### Screening of crystals of space group I-4m2 by density and formation energy

Here are 7 crystals of space group I-4m2 with their density and formation energy. Every value was computed with r2SCAN, and the runs were done in VASP. Not every crystal here is known to be makeable. Calculations of this kind can't settle that, and some exist only on paper.

```json
[
  {"crystal": "LaTaSiGeO8", "density (g/cm³)": 6.2, "formation energy (eV/atom)": -2.8074},
  {"crystal": "HfSi2GeO8", "density (g/cm³)": 6.0, "formation energy (eV/atom)": -2.7515},
  {"crystal": "SiGeSn2O8", "density (g/cm³)": 5.8, "formation energy (eV/atom)": -2.0227},
  {"crystal": "YAl2In2N5", "density (g/cm³)": 5.3, "formation energy (eV/atom)": -0.9231},
  {"crystal": "AlIn2PN2", "density (g/cm³)": 5.4, "formation energy (eV/atom)": -0.4479},
  {"crystal": "GaIn2Sb2As", "density (g/cm³)": 5.5, "formation energy (eV/atom)": -0.2694},
  {"crystal": "Si2Ge2SnC", "density (g/cm³)": 4.8, "formation energy (eV/atom)": 0.4300}
]
```

Among these crystals, LaTaSiGeO8 has the highest density, at 6.2 g/cm³, while Si2Ge2SnC has the lowest density, at 4.8 g/cm³. Crystals with a higher formation energy mostly have a lower density, though the trend is not strict. An exception to this trend shows up with GaIn2Sb2As and YAl2In2N5. Although GaIn2Sb2As has the higher formation energy of the two (-0.2694 eV/atom against -0.9231 eV/atom), its density is higher, at 5.5 g/cm³ against 5.3 g/cm³. For the 3 entries that contain oxygen, the mean density comes to 6.0 g/cm³, while the remaining crystals average 5.2 g/cm³.